Computed mean nearest-neighbour distance, surface energy, work function and band gap for films that contain aluminium

Calculated mean nearest-neighbour distance, surface energy, work function and band gap (method PBE, code VASP) are tabulated for 10 films that contain aluminium.

| crystal | crystal structure | film | mean nearest-neighbour distance (Å) | surface energy (J/m²) | work function (eV) | band gap (eV) |
|---|---|---|---|---|---|---|
| InAlSb2(010) | Cm | 8.6 Å | 2.8185 | 0.275 | 4.26 | 0.00 |
| CaAl2InAs(11-20) | P3m1 | 8.8 Å | 2.7315 | 0.440 | 3.42 | 0.00 |
| Al3Ni(111) | Cu3Au type | 6.7 Å | 2.6370 | 0.696 | 4.16 | 0.00 |
| Al5In(010) | C2/m | 13.6 Å | 2.8732 | 0.875 | 4.26 | 0.00 |
| AlNiPtAs(100) | Pmn2_1 | 7.4 Å | 2.3879 | 1.168 | 4.70 | 0.00 |
| TiAl4(001) | Immm | 7.0 Å | 2.8181 | 1.330 | 4.60 | 0.00 |
| YAlSi(110) | Cmcm | 11.2 Å | 2.7217 | 1.403 | 4.00 | 0.00 |
| Al3CoNi2(010) | Cmmm | 6.1 Å | 2.4574 | 1.585 | 4.86 | 0.00 |
| Al3Ni2Cu2(001) | C2/m | 11.7 Å | 2.4443 | 1.711 | 4.37 | 0.00 |
| Zr2AlN(10-10) | P6_3/mmc | 8.5 Å | 2.3751 | 2.105 | 3.88 | 0.00 |

In the table, Zr2AlN(10-10) has the smallest mean nearest-neighbour distance, 2.3751 Å, and Al5In(010) the largest, 2.8732 Å. Where the mean nearest-neighbour distance is larger, the surface energy is usually lower.

Compare TiAl4(001) and Al3Ni(111): mean nearest-neighbour distance 2.8181 Å and 2.6370 Å, surface energy 1.330 J/m² and 0.696 J/m². Despite the larger mean nearest-neighbour distance, TiAl4(001) has the higher surface energy. For AlNiPtAs(100) and Zr2AlN(10-10) the mean nearest-neighbour distance nearly matches (2.3879 Å, 2.3751 Å), while the surface energy clearly does not (1.168 J/m², 2.105 J/m²).